Comparison of crystals of space group P4_2/mnm by maximum atomic spin moment and band gap

Below are the maximum atomic spin moment and band gap of 9 crystals of space group P4_2/mnm, obtained from r2SCAN calculations in VASP 6.6.1. Structural relaxation preceded these calculations and used PBEsol. The column of mean atomic mass is fixed by the composition and does not depend on the calculations.

| crystal | mean atomic mass (u) | max. spin moment of an atom (μB) | band gap (eV) |
|---|---|---|---|
| V2MoSe6 | 74.6 | 1.23 | 0.00 |
| Ta2FeO6 | 57.1 | 3.66 | 0.61 |
| MoO2 | 42.6 | 1.85 | 0.00 |
| Nb2MnO6 | 37.4 | 4.38 | 0.73 |
| V2MoO6 | 32.6 | 0.99 | 0.00 |
| MnO2 | 29.0 | 2.68 | 0.25 |
| VCr2O6 | 27.9 | 2.40 | 0.00 |
| VO2 | 27.6 | 1.11 | 0.00 |
| Li2MnF6 | 20.3 | 2.78 | 3.18 |

Ordered by band gap, the crystals fall roughly into the same order of maximum atomic spin moment. Compared with Ta2FeO6, Li2MnF6 has a larger band gap (3.18 eV against 0.61 eV) but a smaller maximum atomic spin moment (2.78 μB against 3.66 μB), contrary to the trend. The 4 crystals that contain vanadium have a mean maximum atomic spin moment of 1.43 μB, the others one of 3.07 μB. The smallest maximum atomic spin moment, 0.99 μB, belongs to V2MoO6, and the largest, 4.38 μB, to Nb2MnO6.